The table lists the density, formation energy and lattice parameter a of 11 crystals of space group Pm-3, calculated with PBE in VASP. The column with the mean atomic mass follows from the formula alone.

```
crystal  mean atomic mass (u)  density (g/cm³)  formation energy (eV/atom)  a (Å)
Nb6ZnSn                    93             8.53                     −0.0531   5.25
AlInMo6                    90             9.27                     −0.0194   5.05
GaMo6Sb                    96             9.93                     −0.0305   5.04
Mo6SnAs                    96             9.96                      0.0392   5.04
Nb6BiSb                   111             9.74                     −0.1341   5.33
V6AlSb                     57             6.50                     −0.1680   4.88
V6AlP                      45             5.76                     −0.3848   4.72
V6AlAs                     51             6.23                     −0.2995   4.77
Lu6CdAu                   170            10.91                     −0.1266   5.91
GaMo6Bi                   107            10.76                      0.1858   5.09
CoIrW6                    169            18.26                      0.0712   4.98
```

Of the crystals listed, Lu6CdAu has the largest lattice parameter a (5.91 Å) and V6AlP the smallest (4.72 Å). The lattice parameter a and the mean atomic mass tend to rise together: a larger lattice parameter a usually comes with a higher mean atomic mass. The tendency fails for Nb6ZnSn and CoIrW6. Although Nb6ZnSn has the larger lattice parameter a, 5.25 Å against 4.98 Å, its mean atomic mass of 93 u is lower than the 169 u of CoIrW6.